Crystals with the hcp structure: c-axis product of resistivity and mean free path, Drude plasma energy and lattice parameter a

The c-axis product of resistivity and mean free path, Drude plasma energy and lattice parameter a given here for 6 crystals with the hcp structure are calculated values, obtained with PBE+rVV10L in VASP 6.6.1.

| crystal | c-axis product of resistivity and mean free path (×10⁻¹⁶ Ω m²) | Drude plasma energy (eV) | a (Å) |
|---|---|---|---|
| Ru | 3.8 | 8.74 | 2.709 |
| Os | 4.4 | 8.38 | 2.748 |
| Re | 4.6 | 7.53 | 2.769 |
| Ag | 8.9 | 8.99 | 2.909 |
| Mg | 9.2 | 7.71 | 3.194 |
| Y | 6.4 | 3.99 | 3.635 |

The largest c-axis product of resistivity and mean free path in the table is found for Mg (9.2 ×10⁻¹⁶ Ω m²), the smallest for Ru (3.8 ×10⁻¹⁶ Ω m²). A general tendency is observed for the lattice parameter a and the c-axis product of resistivity and mean free path to rise together. The tendency is not followed by Y and Ag. Although the lattice parameter a of Y is larger (3.635 Å against 2.909 Å), its c-axis product of resistivity and mean free path is smaller than that of Ag (6.4 ×10⁻¹⁶ Ω m² against 8.9 ×10⁻¹⁶ Ω m²).